### The formation energy and mean nearest-neighbour distance of crystals that contain germanium from calculation

The following table reports calculated values of the formation energy and mean nearest-neighbour distance for 9 crystals that contain germanium, obtained at the MACE-MPA-0 level in MACE. Mean atomic masses are included for reference and follow from the formulas rather than from any calculation.

```
crystal                     formation energy (eV/atom)  mean atomic mass (u)  mean nearest-neighbour distance (Å)
ZrHfTiGeO8 (P222)                              -3.0270                  43.2                               1.9046
HfTiGe2O8 (Cm)                                 -2.5715                  41.6                               1.9174
MgZn2CdGe2O8 (Imm2)                            -1.7870                  38.6                               1.9682
CdGeCO (P3m1)                                   0.2763                  53.3                               2.0034
RuGePb2O6 (I4/m)                               -1.2511                  68.4                               2.0913
Si4Ge11Sn (Pm)                                  0.0317                  64.4                               2.4369
VGe2Sn (P-4m2)                                  0.5034                  78.7                               2.5313
SrGeSe3 (cubic perovskite)                     -0.6697                  79.4                               2.7801
Ge3Sn2Se5 (C2/m)                               -0.2960                  85.0                               2.8488
```

Taken together, the entries show the mean nearest-neighbour distance growing with the formation energy in most cases, so that a higher formation energy mostly goes with a larger mean nearest-neighbour distance. A counterexample is provided by CdGeCO, whose formation energy is higher than that of SrGeSe3 (0.2763 eV/atom against -0.6697 eV/atom) while its mean nearest-neighbour distance is smaller (2.0034 Å against 2.7801 Å). ZrHfTiGeO8 has the lowest formation energy in the table, -3.0270 eV/atom, whereas that of VGe2Sn, 0.5034 eV/atom, is the highest. A mean formation energy of 0.0797 eV/atom is found for the 3 crystals that contain tin, whereas the others reach an average of -1.5050 eV/atom. Some of the crystals considered here exist only on paper, and calculations of this kind do not reveal whether all of them can be made.